Crystals that contain lutetium: volume per atom, minimum optical phonon frequency and maximum zone-centre phonon frequency without LO shift

For 10 crystals that contain lutetium, we calculated the volume per atom, minimum optical phonon frequency and maximum zone-centre phonon frequency without LO shift with PET-OMAD-S, using UPET 0.3.1. The results are collected in the table below. Keep in mind that the mean atomic mass comes from the formula alone, not from the calculations.

| crystal | volume per atom (Å³) | mean atomic mass (u) | min. optical phonon at Γ (cm⁻¹) | max. phonon at Γ, no LO shift (cm⁻¹) |
|---|---|---|---|---|
| Lu2In3Sn3 (Pmm2) | 24.03 | 131.32 | 45.81 | 137.1 |
| LuScGaN3 (I4mm) | 11.29 | 55.28 | -69.10 | 646.2 |
| Lu2ScIn9 (P-3m1) | 22.83 | 119.02 | 36.58 | 168.6 |
| LuNi2B2C (I4/mmm) | 10.27 | 54.33 | 109.17 | 1305.0 |
| Lu3ZrSe4 (Pm-3m) | 21.21 | 116.50 | -83.65 | 199.8 |
| LuAlSnC2 (P-4m2) | 17.00 | 68.94 | -62.78 | 453.6 |
| Lu3CuTe2S3 (P-62m) | 34.96 | 104.43 | 21.31 | 375.9 |
| LuAlSn (Imma) | 21.88 | 106.89 | -66.45 | 379.2 |
| Rb3Lu2P3 (R-3m) | 38.79 | 87.41 | -41.41 | 371.1 |
| LuTaO4 (I4_1/amd) | 14.20 | 69.99 | -64.58 | 890.2 |

The largest volume per atom belongs to Rb3Lu2P3, at 38.79 Å³. The smallest belongs to LuNi2B2C, at 10.27 Å³. In most cases, the crystal with the higher maximum zone-centre phonon frequency without LO shift has the smaller volume per atom. Against the tendency, the volume per atom of Lu3CuTe2S3 is larger than that of Lu2ScIn9 (34.96 Å³ against 22.83 Å³), even though Lu3CuTe2S3 has the higher maximum zone-centre phonon frequency without LO shift (375.9 cm⁻¹ against 168.6 cm⁻¹). Although the maximum zone-centre phonon frequency without LO shift of Lu3CuTe2S3 (375.9 cm⁻¹) is close to that of LuAlSn (379.2 cm⁻¹), their volume per atom differs clearly, 34.96 Å³ for Lu3CuTe2S3 and 21.88 Å³ for LuAlSn.

In the phonon table, negative frequencies are how the code reports imaginary frequencies. An imaginary frequency means the structure is not stable in this form.